**Crystals of two elements and their calculated densities of states near the Fermi level**

The following table covers 17 crystals of two elements. Their densities of states near the Fermi level are not measured values but results of vdW-DF-C09 calculations that I carried out with SIESTA 5.4.2. I took the structures from an earlier relaxation with PBE. The mean atomic mass is fixed by the formula of each crystal and is therefore not a calculated result.

```
crystal,structure,mean atomic mass (u),DOS within 0.2 eV of the Fermi level (states/eV per atom)
CoRu7,Pmmm,95.8,1.22
ZrGa2,Cmmm,76.9,0.34
GaCu,P3m1,66.6,0.32
Si2Pb,C2/m,87.8,0.10
Mg2Ni,antifluorite,35.8,0.40
PtSb,NiAs type,158.4,0.48
Au5Pd3,I4/mmm,163.0,0.43
CrN,WC type,33.0,0.69
TiSi,Pnma,38.0,0.31
Pd3Pt5,I4/mmm,161.8,1.89
Co2Ru,CdI2 type,73.0,1.53
Al3Ni2,P-3m1,39.7,0.26
GaCo,CsCl type,64.3,0.65
TiCu,P3m1,55.7,1.09
LaIn3,Cu3Au type,120.8,0.55
GaRu,CsCl type,85.4,0.95
GeSn,Imm2,95.7,0.06
```

I find no clear connection between the density of states near the Fermi level and the mean atomic mass of these crystals. The mean density of states near the Fermi level is 1.23 states/eV per atom for the 3 crystals that contain ruthenium and 0.54 states/eV per atom for the others.